In the following table I have gathered the defect formation energy and maximum gap near the Fermi level of 7 point defects in crystals that contain chlorine, which were obtained from PBEsol calculations carried out in CP2K.

```json
[
  {"crystal": "Cs2AlAgCl6", "crystal structure": "Fm-3m", "defect": "Ag vacancy, cell of 39 atoms", "defect formation energy (eV)": 0.69, "max. gap near the Fermi level (eV)": 2.51},
  {"crystal": "Bi2BrClO2", "crystal structure": "–", "defect": "Br-on-Cl antisite, sheet, cell of 24 atoms", "defect formation energy (eV)": 0.26, "max. gap near the Fermi level (eV)": 2.62},
  {"crystal": "CaH2CClO3", "crystal structure": "C2/m", "defect": "Ca vacancy, cell of 31 atoms", "defect formation energy (eV)": 8.35, "max. gap near the Fermi level (eV)": 3.53},
  {"crystal": "ZrHfN2Cl2", "crystal structure": "–", "defect": "N vacancy (next to 3 Hf and 1 Zr), sheet, cell of 23 atoms", "defect formation energy (eV)": 3.81, "max. gap near the Fermi level (eV)": 1.15},
  {"crystal": "PbClF", "crystal structure": "P4/nmm", "defect": "Pb vacancy, cell of 23 atoms", "defect formation energy (eV)": 5.77, "max. gap near the Fermi level (eV)": 3.27},
  {"crystal": "AgCl", "crystal structure": "rock salt", "defect": "Li interstitial, cell of 33 atoms", "defect formation energy (eV)": -1.31, "max. gap near the Fermi level (eV)": 0.44},
  {"crystal": "Sc2BiClO4", "crystal structure": "P4/mmm", "defect": "Li interstitial, cell of 33 atoms", "defect formation energy (eV)": 0.00, "max. gap near the Fermi level (eV)": 2.46}
]
```

The maximum gap near the Fermi level and the defect formation energy appear to be linked, since a larger maximum gap near the Fermi level generally comes with a higher defect formation energy in this set. When the Br-on-Cl antisite in Bi2BrClO2 and the N vacancy in ZrHfN2Cl2 are compared, the tendency is reversed: the Br-on-Cl antisite in Bi2BrClO2 has the larger maximum gap near the Fermi level, 2.62 eV against 1.15 eV, yet its defect formation energy is lower, 0.26 eV against 3.81 eV. At 8.35 eV, the defect formation energy of the Ca vacancy in CaH2CClO3 is the highest in the table, whereas the Li interstitial in AgCl has the lowest defect formation energy, with -1.31 eV.